Volume per atom and density across a set of crystals that contain tin

Calculated with PW91 in Quantum ESPRESSO 7.5, the volume per atom and density of 19 crystals that contain tin are collected in the table below. From the formula alone follows the mean atomic mass, which is therefore not a calculated quantity.

```
crystal         structure  mean atomic mass (u)  volume per atom (Å³)  density (g/cm³)
Pt3Sn          Cu3Au type                175.99                 16.77             17.4
Pd3Sn          Cu3Au type                109.49                 16.51             11.0
MgAuSn       half-Heusler                113.33                 22.98              8.2
CuSn            NiAs type                 91.13                 19.32              7.8
LaSn3          Cu3Au type                123.76                 27.81              7.4
BaSnO3   cubic perovskite                 60.81                 14.57              6.9
La3Sn          Cu3Au type                133.86                 32.15              6.9
SnO2             P4_2/mnm                 50.24                 12.56              6.6
SnPbTeS            P4/mmm                121.39                 30.62              6.6
SnTe            rock salt                123.16                 32.68              6.3
SrSnO3   cubic perovskite                 50.87                 13.83              6.1
CaSn3          Cu3Au type                 99.05                 26.97              6.1
GeSnO3   cubic perovskite                 47.87                 13.28              6.0
SnSiO4               Cmmm                 35.13                 10.20              5.7
MgCuSn       half-Heusler                 68.85                 20.26              5.6
CaSnO3   cubic perovskite                 41.36                 13.38              5.1
MgSnAs2             I-42d                 73.21                 28.50              4.3
LiMgSn       half-Heusler                 49.98                 22.18              3.7
Mg3Sn          Cu3Au type                 47.91                 22.65              3.5
```

Taken over the whole table, a larger volume per atom is mostly found together with a higher mean atomic mass. Compare Pt3Sn and MgSnAs2. Although the mean atomic mass of Pt3Sn is higher (175.99 u against 73.21 u), its volume per atom (16.77 Å³) is smaller than the 28.50 Å³ of MgSnAs2.